Listed here are 12 crystals that contain titanium together with their phonon-limited resistivity at 300 K, longitudinal speed of sound, Young's modulus and Poisson's ratio. The values come from PBEsol calculations run in the unnamed code.

| crystal | resistivity from phonons at 300 K (μΩ cm) | longitudinal speed of sound (km/s) | Young's modulus (GPa) | Poisson's ratio |
|---|---|---|---|---|
| TiTaGe2 (R-3m) | 50 | 4.8 | 140 | 0.33 |
| HfTiN (Pmn2_1) | 30 | 6.0 | 280 | 0.27 |
| Ti2InB (P6_3/mmc) | 22 | 6.0 | 178 | 0.24 |
| Ti3AlCu2 (P4/mmm) | 29 | 6.0 | 145 | 0.32 |
| Ti2AlMo (P4/mmm) | 26 | 6.3 | 163 | 0.31 |
| TiTaCo6 (P-6m2) | 19 | 6.3 | 321 | 0.29 |
| Ti3CdN (Pm-3m) | 54 | 6.7 | 227 | 0.28 |
| HfTiSi4 (F222) | 12 | 6.8 | 266 | 0.20 |
| TiAl5Rh (P4/mmm) | 16 | 7.1 | 174 | 0.26 |
| Ti2NbAl5 (P4/mmm) | 21 | 7.4 | 201 | 0.23 |
| Ti2RuMoN2 (Imm2) | 36 | 7.4 | 326 | 0.29 |
| HfTi2N3 (P-3m1) | 18 | 7.8 | 459 | 0.23 |

Crystals with a higher phonon-limited resistivity at 300 K tend to have a higher Poisson's ratio as well. One exception is Ti3CdN. Its phonon-limited resistivity at 300 K of 54 μΩ cm is higher than the 29 μΩ cm of Ti3AlCu2, but its Poisson's ratio, 0.28, is lower than that of Ti3AlCu2, 0.32. The phonon-limited resistivity at 300 K is highest for Ti3CdN and lowest for HfTiSi4, with values of 54 μΩ cm and 12 μΩ cm.